Gap between filled and empty levels and maximum atomic spin moment in point defects in crystals that contain phosphorus

The table below lists the gap between filled and empty levels and maximum atomic spin moment of 10 point defects in crystals that contain phosphorus, all calculated with HSE03 in VASP. Structural relaxation was done separately, with PBE, before the properties were calculated.

```
crystal,crystal structure,defect,gap between filled and empty levels (eV),max. spin moment of an atom (μB)
In5As3P2,R3m,"As vacancy (site 2 of 3), cell of 29 atoms",0.000,0.1
AlInP2,P3m1,"Pb-doped, cell of 36 atoms",0.000,0.1
MgCdPI,P3m1,"P-on-I antisite, −1% biaxial strain in the (0001) plane, cell of 36 atoms",0.000,0.1
Al8AsP7,Pmm2,"P-on-Al antisite (site 1 of 6), cell of 32 atoms",0.000,0.0
BP,I-4m2,"P vacancy, +1.6% biaxial strain in the (001) plane, cell of 31 atoms",0.000,0.1
Al6Sb2As3P,Cm,"As vacancy (site 2 of 3), cell of 35 atoms",0.163,0.1
Al4PN3,Pm,"Al vacancy (site 4 of 4), +1.5% biaxial strain in the (001) plane, cell of 31 atoms",0.484,0.5
Ge2AsP,–,"16.7% Si, sheet",0.942,0.2
BPO4,I-4,"B vacancy, cell of 29 atoms",1.255,0.5
LiCuPO4,P-1,"N-doped, cell of 28 atoms",1.808,0.8
```

A larger gap between filled and empty levels usually goes together with a larger maximum atomic spin moment in this table. The comparison of Ge2AsP with 16.7% Si with the Al vacancy in Al4PN3 runs against this pattern. Although Ge2AsP with 16.7% Si has a larger gap between filled and empty levels (0.942 eV versus 0.484 eV), its maximum atomic spin moment of 0.2 μB is smaller than that of the Al vacancy in Al4PN3 (0.5 μB).